Below are 15 crystals of four elements. For each one the table gives the Young's modulus, bulk modulus, formation energy and volume per atom, as calculated with SevenNet-0 in SevenNet.

```
crystal      structure  Young's modulus (GPa)  bulk modulus (GPa)  formation energy (eV/atom)  volume per atom (Å³)
Cu4SiGeTe6          Cm                  24.08                  50                     −0.1187                  27.1
Hf2Te2SeS         C2/m                  32.10                  27                     −1.1262                  28.0
Li2CdSnS4        I-42m                  39.50                  34                     −0.8659                  23.3
Sc2Al2SiC2         R3m                  48.52                 110                     −0.0520                  16.1
Al3GaSb2As2       P3m1                  55.63                  52                     −0.2888                  26.9
TiTaNbAl9           Cm                  73.81                 119                     −0.3802                  16.0
Sr2TaBiO6          R-3                 121.82                 128                     −2.5830                  15.2
ScZnInO4           R3m                 130.77                 146                     −2.2240                  13.1
TaWMoAs3          P3m1                 131.05                 167                     −0.2094                  16.8
ZrMoCN             R3m                 134.81                 216                     −0.7780                  11.2
YScP2O8          I-4m2                 158.36                 138                     −2.9868                  11.6
Hf2TiTaSi4          Pm                 163.84                 157                     −0.7567                  16.2
LuAl2GaO6           R3                 217.52                 180                     −2.8665                  10.2
YSc2InN4          C2/m                 223.49                 169                     −1.3481                  12.7
SiGeSnC3            Cm                 228.62                 170                      0.3992                  13.1
```

On the whole, Young's modulus and bulk modulus go together here: where the Young's modulus is higher, the bulk modulus is usually higher too. Counterexample: YSc2InN4, Young's modulus 223.49 GPa, bulk modulus 169 GPa, against ZrMoCN, Young's modulus 134.81 GPa, bulk modulus 216 GPa. The Young's modulus is higher for YSc2InN4, the bulk modulus lower. Likewise, the Young's modulus of YScP2O8 (158.36 GPa) is higher than that of TaWMoAs3 (131.05 GPa), yet the bulk modulus of YScP2O8 is lower, at 138 GPa against 167 GPa. The highest bulk modulus in the table belongs to ZrMoCN (216 GPa). The lowest bulk modulus belongs to Hf2Te2SeS (27 GPa). The 3 crystals that contain carbon have a mean bulk modulus of 165 GPa. The rest average 114 GPa.